## Notes on volume per atom and density in crystals of space group Pmmm

Calculated volume per atom and density for 17 crystals of space group Pmmm (r2SCAN, VASP 6.6.1). Mean atomic mass comes straight from the formula, not from the calculations.

| crystal | volume per atom (Å³) | density (g/cm³) | mean atomic mass (u) |
|---|---|---|---|
| MgZnCu2O4 | 9.35 | 6.2 | 35 |
| ScHfGa4 | 17.13 | 8.1 | 84 |
| Ti6Nb2Si7Ge | 15.01 | 5.1 | 46 |
| Si3GeO8 | 8.18 | 4.8 | 24 |
| Ti4Al7Pt | 15.54 | 5.1 | 48 |
| CoCuAuSn | 14.83 | 12.3 | 110 |
| HfSiGeSnO8 | 10.57 | 6.9 | 44 |
| Cu2SiP2 | 15.15 | 4.8 | 43 |
| TaW2Mo | 16.31 | 16.4 | 161 |
| Fe2NiPt | 12.63 | 12.0 | 91 |
| Ti3TaSi4 | 14.80 | 6.1 | 55 |
| Zr2CN | 12.60 | 6.9 | 52 |
| MoTe3O12 | 13.30 | 5.2 | 42 |
| GaIn3Te4 | 29.16 | 6.6 | 116 |
| Mg3CdTe2Se2 | 24.07 | 5.2 | 75 |
| LiLaCdSbAs | 24.10 | 6.3 | 91 |
| TiNbAl2Co2Pt2 | 14.01 | 10.4 | 88 |

Where the density is higher, the mean atomic mass tends to be higher as well. Compare HfSiGeSnO8 with Mg3CdTe2Se2: HfSiGeSnO8 has the higher density (6.9 g/cm³ against 5.2 g/cm³) but the lower mean atomic mass (44 u against 75 u). Density is mean atomic mass over volume per atom. The atoms of Mg3CdTe2Se2 are heavier than those of HfSiGeSnO8, but they occupy 24.07 Å³ each against 10.57 Å³, and that is why Mg3CdTe2Se2 comes out less dense.